Crystals that contain ruthenium, calculated Fermi velocity and density of states near the Fermi level

Each row gives Fermi velocity and density of states near the Fermi level for one of 10 crystals that contain ruthenium. The numbers were calculated with PBEsol, using CP2K.

```
crystal  structure  mean Fermi velocity (×10⁵ m/s)  DOS within 0.2 eV of the Fermi level (states/eV per atom)
Al2NiRu    Heusler                             4.4                                                       0.40
CoIrRuW       Pmmm                             4.8                                                       0.51
Ru2AsS        Pmm2                             3.5                                                       0.55
RuAs     NiAs type                             4.4                                                       0.72
TaAl2Ru     I4/mmm                             4.5                                                       0.86
AlRu2Mo    Heusler                             2.5                                                       0.91
NiRu3         Immm                             3.5                                                       1.11
RhRu          C2/m                             5.2                                                       1.12
NbRu        P4/mmm                             4.7                                                       1.17
NiRu          C2/m                             3.3                                                       1.18
```

The highest density of states near the Fermi level in the table belongs to NiRu, at 1.18 states/eV per atom. The lowest belongs to Al2NiRu, at 0.40 states/eV per atom. The density of states near the Fermi level does not follow the Fermi velocity in any obvious way.